## Calculated volume per atom and band gap of crystals that contain tungsten

I calculated the volume per atom and band gap for 16 crystals that contain tungsten with GFN1-xTB, using tblite, and list the results below. I did not calculate the mean atomic mass. It follows from the chemical formula.

| crystal | structure | volume per atom (Å³) | mean atomic mass (u) | band gap (eV) |
|---|---|---|---|---|
| CdW6SiSe6 | P-6 | 20.268 | 122.7 | 0.000 |
| WMoSe4 | Pmma | 19.334 | 99.3 | 1.198 |
| TiW2MoS8 | P3m1 | 17.062 | 64.0 | 0.000 |
| NbW2S6 | Cm | 16.546 | 72.5 | 0.000 |
| TaWMo2Se8 | Pmm2 | 19.074 | 99.0 | 0.000 |
| LiW3S6 | P-3m1 | 15.594 | 75.1 | 0.000 |
| ZnW6SiSe6 | P-6 | 19.910 | 119.3 | 0.000 |
| NbW2MoS8 | P-6m2 | 17.017 | 67.8 | 0.000 |
| HfW3Se8 | P1 | 20.286 | 113.5 | 0.000 |
| W4Se3S5 | P1 | 17.539 | 94.4 | 1.592 |
| TaW3SeS7 | P3m1 | 17.128 | 86.3 | 0.000 |
| TiW3Se2S6 | Imm2 | 17.340 | 79.1 | 0.000 |
| W4Se5S3 | Pm | 18.049 | 102.2 | 1.446 |
| W2SeS3 | P2_1/m | 17.500 | 90.5 | 1.641 |
| VW2MoS8 | Pmm2 | 16.683 | 64.3 | 0.000 |
| WSe3 | P6/mmm | 31.868 | 105.2 | 0.000 |

On the whole, the volume per atom rises with the mean atomic mass, though not for every pair. The tendency does not hold for LiW3S6 and TiW2MoS8. Although LiW3S6 has the higher mean atomic mass, 75.1 u compared with 64.0 u, its volume per atom of 15.594 Å³ is smaller than the 17.062 Å³ of TiW2MoS8.

I see the same kind of exception when comparing CdW6SiSe6 with WSe3. The mean atomic mass of CdW6SiSe6 is higher, 122.7 u against 105.2 u, yet the volume per atom of CdW6SiSe6 is smaller, 20.268 Å³ against 31.868 Å³ for WSe3. WSe3 has the largest volume per atom in the table, at 31.868 Å³, and LiW3S6 the smallest, at 15.594 Å³. I find a mean volume per atom of 17.046 Å³ for the 10 crystals that contain sulfur and of 21.790 Å³ for the remainder.

The calculations do not establish that each of these crystals can be made, and some of them are purely hypothetical.